## Mean nearest-neighbour distance and minimum direct gap of crystals that contain silicon

The numbers in this table are calculated, not measured: mean nearest-neighbour distance and minimum direct gap for 13 crystals that contain silicon, from PBE runs in VASP.

| crystal | mean nearest-neighbour distance (Å) | minimum direct gap (eV) |
|---|---|---|
| Si5Sn (P31m) | 2.399 | 0.4 |
| SiGe5N8 (F-43m) | 1.899 | 1.9 |
| CaAlSiH (P3m1) | 2.093 | 1.3 |
| ZrSi2Ge2SnN8 (Pm) | 1.829 | 1.9 |
| SiGe5N8 (I-4) | 1.819 | 2.0 |
| ZrSi2GeN4O2 (P1) | 1.728 | 3.3 |
| SiGeO4 (P6_3) | 1.645 | 4.3 |
| TiSi5N8 (I-4) | 1.762 | 2.7 |
| SiSn3O8 (Immm) | 1.923 | 1.2 |
| Y2Si2O7 (C2/m) | 1.756 | 4.9 |
| WSi3O8 (C2) | 1.650 | 1.4 |
| ZnSiO3 (Imm2) | 1.852 | 2.3 |
| SiO2 (Cm) | 1.620 | 5.5 |

Of all crystals in the table, SiO2 has the largest minimum direct gap (5.5 eV) and Si5Sn the smallest minimum direct gap (0.4 eV). Minimum direct gap and mean nearest-neighbour distance tend to move in opposite directions here: where the minimum direct gap is larger, the mean nearest-neighbour distance is mostly smaller. Compare ZnSiO3 with WSi3O8: minimum direct gap is 2.3 eV and 1.4 eV, mean nearest-neighbour distance is 1.852 Å and 1.650 Å. So ZnSiO3 has the larger minimum direct gap but the larger mean nearest-neighbour distance. On average, the minimum direct gap is 1.2 eV for the 3 crystals that contain tin and 3.0 eV for the others.